For 12 crystals that contain sulfur, the bulk modulus and longitudinal speed of sound were calculated with PET-OMat-S in UPET and are given below. The column for mean atomic mass is derived from the formula alone.

```
crystal      structure  bulk modulus (GPa)  mean atomic mass (u)  longitudinal speed of sound (km/s)
Cu2PbS2         I4/mmm                  68                  79.7                               3.354
AgHgSCl           Pmma                  24                  94.0                               2.370
Cd4Se3S           P3m1                  47                  89.8                               3.620
Cu2B2SeS3           C2                 107                  40.5                               6.380
Sn2Pb3Se3S2         Cm                  36                 116.0                               2.894
HgS           wurtzite                  50                 116.3                               3.163
Zn3SeS2           P3m1                  64                  56.5                               4.902
Cd5TeSe3S         Imm2                  44                  95.9                               3.500
Al2Cu2Te3S          C2                  56                  74.5                               4.265
VCu3Se3S           R3m                  37                  63.8                               3.655
Cd4Te2SeS           Pm                  40                 102.0                               3.321
Cd3SeS2           Imm2                  50                  80.1                               3.852
```

A higher longitudinal speed of sound mostly goes with a higher bulk modulus. VCu3Se3S has a higher longitudinal speed of sound than HgS, 3.655 km/s against 3.163 km/s, but a lower bulk modulus, 37 GPa against 50 GPa. This runs against the trend. In the table, AgHgSCl has the lowest bulk modulus, 24 GPa, and Cu2B2SeS3 the highest, 107 GPa. Crystals that contain copper, 4 in total, average 67 GPa in bulk modulus. The remaining crystals average 44 GPa.